**Calculated values of volume per atom, formation energy, density and density of states near the Fermi level for crystals of space group F-43m**

Calculations with r2SCAN in VASP 6.6.1 were carried out for 10 crystals of space group F-43m. The resulting volume per atom, formation energy, density and density of states near the Fermi level are summarized in the table.

| crystal | volume per atom (Å³) | formation energy (eV/atom) | density (g/cm³) | DOS within 0.2 eV of the Fermi level (states/eV per atom) |
|---|---|---|---|---|
| AlCuAgPd | 14.3 | -0.32 | 8.9 | 0.309 |
| Ni2AgSn | 14.6 | 0.15 | 9.8 | 0.580 |
| BaSrZrVO6 | 13.1 | -3.31 | 5.9 | 0.345 |
| Fe2PtSi | 12.7 | -0.32 | 10.9 | 0.360 |
| BaSrHfVO6 | 12.9 | -3.36 | 7.1 | 0.354 |
| Mg2AgGe | 18.9 | 0.07 | 5.0 | 0.448 |
| TaNbCo4 | 12.4 | -0.03 | 11.4 | 1.455 |
| Ni2AuBi | 16.5 | 0.40 | 13.2 | 0.810 |
| Li2HgBi | 22.8 | -0.26 | 7.7 | 0.570 |
| TaW2Mo | 16.3 | -0.11 | 16.4 | 0.391 |

Crystals with a higher density of states near the Fermi level tend to have a higher formation energy as well. The tendency does not hold for BaSrHfVO6 and AlCuAgPd. With a density of states near the Fermi level of 0.354 states/eV per atom, BaSrHfVO6 exceeds AlCuAgPd (0.309 states/eV per atom), but its formation energy, -3.36 eV/atom, is lower than that of AlCuAgPd, -0.32 eV/atom. TaNbCo4 and Ni2AgSn likewise run counter to the trend, since for TaNbCo4 a higher density of states near the Fermi level (1.455 states/eV per atom versus 0.580 states/eV per atom) is accompanied by a lower formation energy (-0.03 eV/atom versus 0.15 eV/atom).